Calculated with PBE in VASP, the formation energy, volume per atom and net spin moment per atom outside the frozen 4f shells of 13 crystals that contain carbon are summarized in the following table.

\begin{tabular}{lrrr}
\hline
crystal & formation energy (eV/atom) & volume per atom (Å³) & net moment per atom, without frozen 4f (μB) \\
\hline
Nd2Co2Os3C4 (Pbam) & 0.50 & 15.13 & 0.000 \\
NdFe12C6 (R-3m) & 0.01 & 9.52 & 0.000 \\
Er2Mn2Rh3C4 (Fmmm) & -0.23 & 12.05 & 0.000 \\
ErFe2C2 (Fddd) & -0.28 & 11.06 & 0.000 \\
TbNi4C4 (P4\_2/nmc) & 0.19 & 9.61 & 0.073 \\
Nd2Co7C3 (P6/mmm) & -0.03 & 11.60 & 0.146 \\
Dy8Fe5C12 (C2/m) & -0.21 & 14.21 & 0.232 \\
Ho3Co11C4 (P6/mmm) & -0.16 & 11.44 & 0.271 \\
ErFe3BC2 (P6\_3/mmc) & 0.00 & 10.96 & 0.369 \\
Ho2Mn5C4 (Fmmm) & -0.22 & 11.13 & 0.400 \\
Pr8Mn5C12 (C2/m) & -0.05 & 16.62 & 0.440 \\
Tb2Co21C6 (Fm-3m) & 0.07 & 10.12 & 0.657 \\
ErFe4C (P6/mmm) & -0.13 & 12.39 & 1.136 \\
\hline
\end{tabular}

Among the crystals listed, the largest volume per atom is found for Pr8Mn5C12, at 16.62 Å³, while NdFe12C6 has the smallest, at 9.52 Å³. Within this set, the volume per atom shows no evident dependence on the formation energy.